# Computed mean nearest-neighbour distance and minimum optical phonon frequency for a set of crystals of space group P-3m1 that contain silicon

The table below lists the mean nearest-neighbour distance and minimum optical phonon frequency of 12 crystals of space group P-3m1 that contain silicon, as calculated with PBEsol in VASP. The mean atomic mass is not a calculated result. It follows directly from the chemical formula.

```
crystal   mean atomic mass (u)  mean nearest-neighbour distance (Å)  min. optical phonon at Γ (cm⁻¹)
Y3Si2I                    75.0                                2.879                             69.8
Rb2PtSi2                  84.4                                2.696                             15.1
Pt3Si2                   128.3                                2.457                             71.4
Si3Ge                     39.2                                2.367                             65.4
Si2Ge                     42.9                                2.363                             71.3
Fe2Si                     46.6                                2.360                            224.5
FeCo2Si6                  38.0                                2.300                             94.8
Nb4Si2CN                  56.7                                2.297                            110.3
Co2NiSi6                  38.3                                2.283                             97.8
SiC                       20.0                                1.820                            153.5
Mg2SiO4                   20.1                                1.774                            145.3
SiC2                      17.4                                1.632                            191.4
```

Among all entries, Fe2Si shows the highest minimum optical phonon frequency and Rb2PtSi2 the lowest minimum optical phonon frequency, with values of 224.5 cm⁻¹ and 15.1 cm⁻¹ respectively. The two properties tend to move in opposite directions: where the mean nearest-neighbour distance is larger, the minimum optical phonon frequency is usually lower. The tendency does not hold for Fe2Si and Co2NiSi6. Here the crystal with the larger mean nearest-neighbour distance is Fe2Si (2.360 Å against 2.283 Å), but the minimum optical phonon frequency of Fe2Si (224.5 cm⁻¹) is higher than that of Co2NiSi6 (97.8 cm⁻¹).